The table below gives the volume per atom and density for 16 crystals of space group P-31m, all of them calculated with PBE in VASP 6.6.1.

| crystal | volume per atom (Å³) | density (g/cm³) |
|---|---|---|
| NiAs2Se6 | 22.02 | 5.718 |
| Zr10Al6O | 19.39 | 5.493 |
| Na5Pb2O6 | 16.39 | 4.873 |
| Ag5Pb2O6 | 15.89 | 8.440 |
| PbSb2O6 | 15.25 | 6.614 |
| HgSb2O6 | 13.91 | 7.166 |
| Nb6CN2 | 13.71 | 8.038 |
| SrAs2O6 | 13.00 | 4.734 |
| Mo2C | 12.56 | 8.987 |
| W2N | 12.48 | 16.931 |
| HgAs2O6 | 12.09 | 6.814 |
| Ta5WN6 | 10.79 | 15.034 |
| Ta5MoN6 | 10.78 | 13.922 |
| Ta5CrN6 | 10.53 | 13.677 |
| HfW5N6 | 10.48 | 15.608 |
| TiW5N6 | 10.13 | 14.353 |

In this set, the volume per atom is largest for NiAs2Se6 and smallest for TiW5N6, at 22.02 Å³ and 10.13 Å³ respectively. On the whole, the density falls as the volume per atom rises: where the volume per atom is larger, the density is mostly lower. I find a departure from this tendency in Ag5Pb2O6 and SrAs2O6. The volume per atom is 15.89 Å³ for Ag5Pb2O6 and 13.00 Å³ for SrAs2O6, so it is larger for Ag5Pb2O6, yet the density of Ag5Pb2O6, 8.440 g/cm³, is higher than the 4.734 g/cm³ of SrAs2O6. Ag5Pb2O6 occupies more volume per atom than SrAs2O6 and is nevertheless denser. This is because the mean atomic mass of Ag5Pb2O6, 80.75 u, exceeds that of SrAs2O6, 37.05 u, by more than enough to offset the larger volume. Averaged over the 7 crystals that contain nitrogen, the volume per atom is 11.27 Å³. For the other crystals the mean is 15.61 Å³. The series Ta5CrN6 10.53 Å³, Ta5MoN6 10.78 Å³, Ta5WN6 10.79 Å³ differs only in one element, taken down a group, and the volume per atom rises monotonically along it. The crystals Mo2C and W2N have nearly the same volume per atom, 12.56 Å³ and 12.48 Å³, yet their densities differ clearly, 8.987 g/cm³ against 16.931 g/cm³.